**Computed mean nearest-neighbour distance and surface energy for films with (100) faces**

The table below lists the mean nearest-neighbour distance and surface energy of 12 films with (100) faces, calculated with PET-OMat-S in UPET.

```
crystal,crystal structure,film,mean nearest-neighbour distance (Å),surface energy (J/m²)
La5As4P(100),Immm,6.5 Å,2.9957,1.1
Cs2CdCl4(100),I4/mmm,10.8 Å,2.8755,0.1
Ga3In2As5(100),C2,4.6 Å,2.6093,0.7
RuMo(100),C2,7.0 Å,2.5455,2.6
V2Ga5(100),P4/mbm,4.4 Å,2.5447,1.5
PdRuGe2(100),P2_1,9.8 Å,2.5333,0.9
ZrNiSi2(100),Pmn2_1,7.7 Å,2.4354,1.4
CrP(100),Pnma,7.9 Å,2.3288,2.5
CaFeCoP2(100),I-4m2,5.7 Å,2.3162,1.5
Si2GeC(100),Pmn2_1,8.5 Å,2.0047,1.0
Si3GeC2(100),C2,15.2 Å,1.9779,1.0
LiMnAsO4(100),I-4,7.5 Å,1.7875,0.6
```

The highest surface energy in the table belongs to RuMo(100), at 2.6 J/m², while the lowest is that of Cs2CdCl4(100), at 0.1 J/m². Within this table, the mean nearest-neighbour distance and the surface energy show no clear relation to each other. In mean nearest-neighbour distance, RuMo(100) and V2Ga5(100) are almost equal, at 2.5455 Å and 2.5447 Å. In surface energy, by contrast, they differ distinctly, at 2.6 J/m² and 1.5 J/m².